Worked example with crystals that contain indium: volume per atom and density

In this example, UPET and PET-MAD-S 1.6 were used to calculate the volume per atom and density for 16 crystals that contain indium, and the results are collected in the table below. The column with the mean atomic mass is worked out from the formula and is not an output of the calculations.

```
crystal	structure	volume per atom (Å³)	mean atomic mass (u)	density (g/cm³)
K2InBO4	F-43m	15.794	33	3.520
YInMoGeS8	I-4m2	24.599	52	3.537
Ga2InP3	Imm2	21.934	58	4.381
AlGa2InP2N2	P2	16.398	46	4.699
Sc2InB2N5	Immm	10.069	30	4.888
AlInAsN	Pmm2	18.272	58	5.242
YAl2Ga4InN8	Pm	12.392	41	5.432
In2CdTe4	I-42m	36.014	122	5.615
In2Se3	C2/m	27.433	93	5.648
ScInGeTe4	I-4m2	30.285	106	5.818
ScGaIn2N4	I-4	14.211	50	5.847
ScGaIn4N6	Cm	14.640	55	6.220
Ti3InN4	Pm-3m	10.361	39	6.300
Y3ScGa4In4N12	P3m1	11.860	51	7.105
La2InNi2	P4/mbm	22.900	102	7.396
Zr3In2Pb3N2	P-4m2	23.037	115	8.310
```

One trend stands out: when the volume per atom is larger, the mean atomic mass is in most cases higher too. Not every pair follows it. Compare K2InBO4 and Y3ScGa4In4N12: the volume per atom of K2InBO4 is 15.794 Å³, that of Y3ScGa4In4N12 is 11.860 Å³, but for the mean atomic mass we find 33 u for K2InBO4 and 51 u for Y3ScGa4In4N12, so the mean atomic mass of K2InBO4 is lower. Among these crystals, In2CdTe4 has the largest volume per atom (36.014 Å³). The smallest value, 10.069 Å³, is found for Sc2InB2N5. If we average separately, the 9 crystals that contain nitrogen reach a mean volume per atom of 14.582 Å³, and the rest reach 25.566 Å³.